# Band gap, density and lattice parameter a for a set of crystals of space group P3m1 that contain nitrogen

For this part of the work we calculated the band gap, density and lattice parameter a of 11 crystals of space group P3m1 that contain nitrogen, using AM05 as implemented in VASP, and the results are collected in the table below. We list the mean atomic mass only for reference, since it follows from the chemical formula and not from the calculations.

| crystal | band gap (eV) | density (g/cm³) | a (Å) | mean atomic mass (u) |
|---|---|---|---|---|
| Al2GaB3N6 | 3.47 | 4.00 | 2.8533 | 20.0 |
| ScAlN2 | 3.24 | 3.38 | 3.3269 | 25.0 |
| In2PN | 0.00 | 5.64 | 3.8261 | 68.7 |
| ScAlBN3 | 2.65 | 3.41 | 3.0389 | 20.8 |
| NbVCN | 0.00 | 7.35 | 2.9171 | 42.5 |
| Ga2PN | 0.00 | 4.93 | 3.5050 | 46.1 |
| ScAlInN3 | 1.61 | 5.92 | 3.1204 | 38.1 |
| AlIn2N3 | 0.38 | 6.00 | 3.3778 | 49.8 |
| YAl4BN6 | 2.09 | 3.75 | 3.1199 | 24.3 |
| YAlBN3 | 1.67 | 4.21 | 3.1259 | 28.1 |
| AlGaBN3 | 2.78 | 4.48 | 2.9618 | 24.9 |

The lattice parameter a ranges from 2.8533 Å for Al2GaB3N6 up to 3.8261 Å for In2PN. There is a general tendency for the mean atomic mass to be higher where the lattice parameter a is larger, even if not every crystal follows it. Against this trend, ScAlN2 combines a larger lattice parameter a than NbVCN (3.3269 Å versus 2.9171 Å) with a mean atomic mass that is lower (25.0 u versus 42.5 u). The 3 crystals that contain indium have a mean lattice parameter a of 3.4414 Å, against 3.1061 Å for the remaining ones.